**Computed mean nearest-neighbour distance, density and band gap in crystals that contain gallium**

All mean nearest-neighbour distance, density and band gap values in the following table come from LDA calculations in CP2K. The table covers 10 crystals that contain gallium.

```
crystal             mean nearest-neighbour distance (Å)  density (g/cm³)  band gap (eV)
GaInAs2 (Pmn2_1)                                   2.48              5.6           0.00
Al2GaAs2N5 (R3m)                                   1.92              4.5           0.00
GaIn2SbAs2 (Imm2)                                  2.53              5.7           0.00
AlGaIn2As3P (Cm)                                   2.45              5.0           0.45
AlGa2InAs4 (Cm)                                    2.46              5.1           0.36
ScGaN2 (P-4m2)                                     1.99              4.7           1.98
Ga2GeTe4 (R3m)                                     2.76              6.6           0.00
GaBiTeSe2 (P3m1)                                   2.79              7.3           0.00
GaIn3Sb2As2 (Fmm2)                                 2.58              5.8           0.00
Ga3BiTe2Se4 (Cm)                                   2.52              6.2           0.00
```

As a rule, where the density is higher, the mean nearest-neighbour distance is larger too. Compare Ga3BiTe2Se4 with GaIn2SbAs2: with density values of 6.2 g/cm³ and 5.7 g/cm³, the density of Ga3BiTe2Se4 is higher. Its mean nearest-neighbour distance, however, is smaller, at 2.52 Å against 2.53 Å.